We calculated the formation energy, mean nearest-neighbour distance and density of states near the Fermi level of 13 crystals of space group R3m that contain lead with PBEsol. The calculations were run in VASP 6.6.1. The results are in the table. The mean atomic mass follows from the formula alone. It is not a result of the calculations. These results say nothing about whether the crystals can be made. Some of them exist only on paper.

```
crystal,formation energy (eV/atom),mean atomic mass (u),mean nearest-neighbour distance (Å),DOS within 0.2 eV of the Fermi level (states/eV per atom)
GdYPt2Pb2,-0.825,175.1,2.880,1.09
SiPbBi2,0.383,163.3,2.866,0.42
InAu2Sn2Pb,-0.152,158.9,2.859,0.36
GePb5C2,0.812,141.6,2.481,0.33
ZrCdPbTe4,-0.451,131.6,2.910,0.35
In4SiPb,0.178,115.8,2.921,0.42
GePb4C5,1.117,96.1,2.037,0.26
GePbCO,0.303,77.0,2.119,0.08
Si3Ge4Pb,0.151,72.7,2.432,0.16
Li4CdRh2Pb,-0.239,69.1,2.676,0.35
Si4Pb,0.273,63.9,2.404,0.15
Al4SiPb,0.260,57.2,2.666,0.42
Si7Ge2Pb,0.149,54.9,2.391,0.11
```

The highest density of states near the Fermi level belongs to GdYPt2Pb2, with 1.09 states/eV per atom. The lowest density of states near the Fermi level belongs to GePbCO, with 0.08 states/eV per atom. In most cases, a higher density of states near the Fermi level goes with a larger mean nearest-neighbour distance. There may be exceptions.

Compare Al4SiPb with ZrCdPbTe4. The density of states near the Fermi level is higher for Al4SiPb (0.42 states/eV per atom) than for ZrCdPbTe4 (0.35 states/eV per atom). But the mean nearest-neighbour distance of Al4SiPb (2.666 Å) is smaller than that of ZrCdPbTe4 (2.910 Å). Of the crystals in the table, 5 contain germanium. On average, their density of states near the Fermi level is 0.19 states/eV per atom. For the remaining ones it is 0.45 states/eV per atom.